For 8 crystals that contain palladium, we calculated the Young's modulus, density of states near the Fermi level and Debye temperature with r2SCAN, using the unnamed plane-wave code, and the results are collected in the table below.

<table>
<tr><th>crystal</th><th>Young's modulus (GPa)</th><th>DOS within 0.2 eV of the Fermi level (states/eV per atom)</th><th>elastic Debye temperature (K)</th></tr>
<tr><td>GaPd (CsCl type)</td><td>82.2</td><td>0.325</td><td>235.40</td></tr>
<tr><td>PdPt3 (Cu3Au type)</td><td>167.2</td><td>1.690</td><td>242.34</td></tr>
<tr><td>InPd3 (Cu3Au type)</td><td>116.3</td><td>0.701</td><td>258.06</td></tr>
<tr><td>PdGe (Pnma)</td><td>138.6</td><td>0.230</td><td>314.04</td></tr>
<tr><td>MnFePd6 (Fm-3m)</td><td>175.5</td><td>0.614</td><td>339.66</td></tr>
<tr><td>LiPd2Si (Heusler)</td><td>127.4</td><td>0.393</td><td>346.08</td></tr>
<tr><td>PdW2B2 (Immm)</td><td>350.5</td><td>0.294</td><td>449.41</td></tr>
<tr><td>Ni7Pd (Fm-3m)</td><td>250.8</td><td>1.191</td><td>472.73</td></tr>
</table>

The values of the density of states near the Fermi level span from 0.230 states/eV per atom, found for PdGe, to 1.690 states/eV per atom, found for PdPt3. Across these crystals, knowing the density of states near the Fermi level says little about the Young's modulus.